The density and volume per atom of elemental crystals from calculation

The table that follows gives calculated values of density and volume per atom for 10 elemental crystals. All calculations were run in the unnamed code with LDA.

| crystal | density (g/cm³) | volume per atom (Å³) |
|---|---|---|
| C (bcc) | 3.17 | 6.3 |
| B (P6/mmm) | 2.78 | 6.5 |
| C (Fmmm) | 2.29 | 8.7 |
| Ir (bcc) | 22.26 | 14.3 |
| Mo (P6/mmm) | 10.02 | 15.9 |
| Ta (P6/mmm) | 17.14 | 17.5 |
| Ge (bcc) | 6.75 | 17.9 |
| Ga (Cmce) | 6.29 | 18.4 |
| Cd (bcc) | 9.19 | 20.3 |
| Mg (bcc) | 1.87 | 21.6 |

No crystal in the table exceeds Ir in density (22.26 g/cm³), and none falls below Mg (1.87 g/cm³). Across these crystals, volume per atom and density appear to vary independently of one another. For any crystal, dividing the mean atomic mass by the volume per atom yields the density. If mass is taken in u and volume in Å³, the factor 1.6605 converts the quotient to g/cm³. As a rule, LDA underestimates volumes slightly, so the calculated densities are slightly higher than measured.